Here we have 10 point defects in crystals that contain niobium. For each one, the defect formation energy and maximum shift of a host atom were calculated with PET-MAD-S 1.6 in UPET 0.3.1.

\begin{tabular}{lrrrr}
\hline
crystal & crystal structure & defect & defect formation energy (eV) & max. shift of a host atom (Å) \\
\hline
Ti7NbN8 & C2/m & N vacancy (site 3 of 4), cell of 31 atoms & 2.3 & 0.044 \\
TiNbAl6 & C2/m & Ti-on-Al antisite (next to 8 Al, 3 Nb and 1 Ti), cell of 24 atoms & 0.9 & 0.041 \\
Nb5Si3 & P6\_3/mcm & Nb interstitial, cell of 33 atoms & 3.7 & 0.520 \\
TiNbRu2 & Heusler & Nb vacancy, cell of 31 atoms & 1.6 & 0.106 \\
NbMoCN & P3m1 & Mo-on-Nb antisite, cell of 36 atoms & 1.4 & 0.036 \\
NbVC & P3m1 & B interstitial, cell of 28 atoms & -0.8 & 0.193 \\
Nb2MoSi6 & C222 & Si vacancy (next to 3 Mo, 2 Nb and 9 Si), cell of 35 atoms & 1.4 & 0.226 \\
Nb2PC & P6\_3/mmc & P-on-C antisite, cell of 32 atoms & 0.7 & 0.179 \\
ScNbB2 & Pmn2\_1 & Sc vacancy, cell of 31 atoms & 4.0 & 0.094 \\
Nb8As3P5 & Cm & P-on-Nb antisite (site 7 of 8), cell of 32 atoms & 3.7 & 0.099 \\
\hline
\end{tabular}

- The Nb interstitial in Nb5Si3 has the largest maximum shift of a host atom here, 0.520 Å. The Mo-on-Nb antisite in NbMoCN has the smallest, 0.036 Å.
- Now compare the maximum shift of a host atom with the defect formation energy. In this table there is no clear relation between them.
- Group the crystals. The 3 that contain titanium have a mean maximum shift of a host atom of 0.064 Å. The remaining ones have a mean of 0.192 Å.

These are neutral defects. Their energies count atoms as exchanged with the pure elements.